**Results for tellurium vacancies: maximum gap near the Fermi level, outward shift of the neighbours and maximum shift of a host atom**

This brief records the maximum gap near the Fermi level, outward shift of the neighbours and maximum shift of a host atom calculated for 13 tellurium vacancies. All values came from r2SCAN calculations run in VASP 6.6.1.

```json
[
  {"crystal": "Cd2PbTe2Se", "crystal structure": "Cm", "defect": "Te vacancy (site 4 of 4), cell of 35 atoms", "max. gap near the Fermi level (eV)": 1.062, "mean outward shift of neighbours (Å)": -0.69, "max. shift of a host atom (Å)": 0.972},
  {"crystal": "CdHg3Te4", "crystal structure": "P-43m", "defect": "Te vacancy, cell of 31 atoms", "max. gap near the Fermi level (eV)": 0.519, "mean outward shift of neighbours (Å)": -0.45, "max. shift of a host atom (Å)": 0.880},
  {"crystal": "Ge4Te3Se", "crystal structure": "Cm", "defect": "Te vacancy (site 2 of 2), cell of 23 atoms", "max. gap near the Fermi level (eV)": 0.390, "mean outward shift of neighbours (Å)": -0.42, "max. shift of a host atom (Å)": 2.050},
  {"crystal": "ZnHgTeS", "crystal structure": "P3m1", "defect": "Te vacancy, cell of 35 atoms", "max. gap near the Fermi level (eV)": 0.643, "mean outward shift of neighbours (Å)": -0.42, "max. shift of a host atom (Å)": 2.747},
  {"crystal": "ZnCdHgTe3", "crystal structure": "P3m1", "defect": "Te vacancy (next to 1 Cd and 3 Hg), cell of 23 atoms", "max. gap near the Fermi level (eV)": 1.261, "mean outward shift of neighbours (Å)": -0.32, "max. shift of a host atom (Å)": 2.678},
  {"crystal": "MgZn2Te3", "crystal structure": "Imm2", "defect": "Te vacancy (next to 2 Mg and 2 Zn), cell of 29 atoms", "max. gap near the Fermi level (eV)": 2.041, "mean outward shift of neighbours (Å)": -0.31, "max. shift of a host atom (Å)": 1.004},
  {"crystal": "KInTe2", "crystal structure": "I4/mcm", "defect": "Te vacancy, cell of 31 atoms", "max. gap near the Fermi level (eV)": 1.062, "mean outward shift of neighbours (Å)": -0.27, "max. shift of a host atom (Å)": 0.367},
  {"crystal": "SnPbTeS", "crystal structure": "R3m", "defect": "Te vacancy, cell of 27 atoms", "max. gap near the Fermi level (eV)": 0.695, "mean outward shift of neighbours (Å)": -0.18, "max. shift of a host atom (Å)": 0.725},
  {"crystal": "BiSbTe3", "crystal structure": "–", "defect": "Te vacancy (next to 3 Bi and 3 Sb), sheet, cell of 19 atoms", "max. gap near the Fermi level (eV)": 0.445, "mean outward shift of neighbours (Å)": -0.12, "max. shift of a host atom (Å)": 0.542},
  {"crystal": "MgZn2TeSe2", "crystal structure": "Cmc2_1", "defect": "Te vacancy, cell of 23 atoms", "max. gap near the Fermi level (eV)": 1.660, "mean outward shift of neighbours (Å)": -0.09, "max. shift of a host atom (Å)": 1.175},
  {"crystal": "MgCd2Hg3Te6", "crystal structure": "P3m1", "defect": "Te vacancy (next to 3 Hg and 1 Mg), cell of 35 atoms", "max. gap near the Fermi level (eV)": 0.628, "mean outward shift of neighbours (Å)": -0.08, "max. shift of a host atom (Å)": 1.807},
  {"crystal": "Ge2Sn4Te3Se3", "crystal structure": "P3m1", "defect": "Te vacancy (site 3 of 3), cell of 35 atoms", "max. gap near the Fermi level (eV)": 0.251, "mean outward shift of neighbours (Å)": -0.02, "max. shift of a host atom (Å)": 0.530},
  {"crystal": "TeO2", "crystal structure": "P4_12_12", "defect": "Te vacancy, cell of 23 atoms", "max. gap near the Fermi level (eV)": 1.861, "mean outward shift of neighbours (Å)": 0.37, "max. shift of a host atom (Å)": 1.176}
]
```

Across the entries, the maximum gap near the Fermi level and the maximum shift of a host atom varied without a clear pattern between them. Averaged over the 4 crystals that contain zinc, the maximum gap near the Fermi level was 1.401 eV, against 0.768 eV for the rest. The largest maximum gap near the Fermi level in the table belonged to the Te vacancy in MgZn2Te3 (2.041 eV), the smallest to the Te vacancy in Ge2Sn4Te3Se3 (0.251 eV).